**Crystals of space group Amm2 that contain lead: density and band gap**

Table of density and band gap for 16 crystals of space group Amm2 that contain lead. The calculations were done in SIESTA with PBEsol.

| crystal | density (g/cm³) | band gap (eV) |
|---|---|---|
| SiGe6Pb | 5.538 | 0.00 |
| ScPb2BiO6 | 8.540 | 0.00 |
| Pb4Bi2PN | 10.031 | 0.00 |
| ZnCoCu4Pb2Se8 | 6.274 | 0.00 |
| Au2PbSbP | 9.861 | 0.00 |
| CaNb2PbO6 | 6.860 | 0.00 |
| Au2PbAsP | 10.481 | 0.00 |
| Sr2HfPbO6 | 7.434 | 0.58 |
| BaSn2PbO6 | 7.983 | 0.63 |
| SnPbO3 | 8.762 | 0.74 |
| SrTi2PbO6 | 6.732 | 2.08 |
| ScNbPb2O6 | 7.889 | 2.44 |
| PbZrO3 | 7.942 | 2.54 |
| ScTaPb2O6 | 9.034 | 2.58 |
| Ba2Zr4SnPbO12 | 6.625 | 2.93 |
| CaZr2PbO6 | 6.360 | 3.07 |

Band gap and density look unrelated in this set, at least as far as we can tell from the table. The density runs from 5.538 g/cm³ for SiGe6Pb up to 10.481 g/cm³ for Au2PbAsP.

Keep in mind that these calculations say nothing about whether every crystal here can actually be made. Some exist only on paper.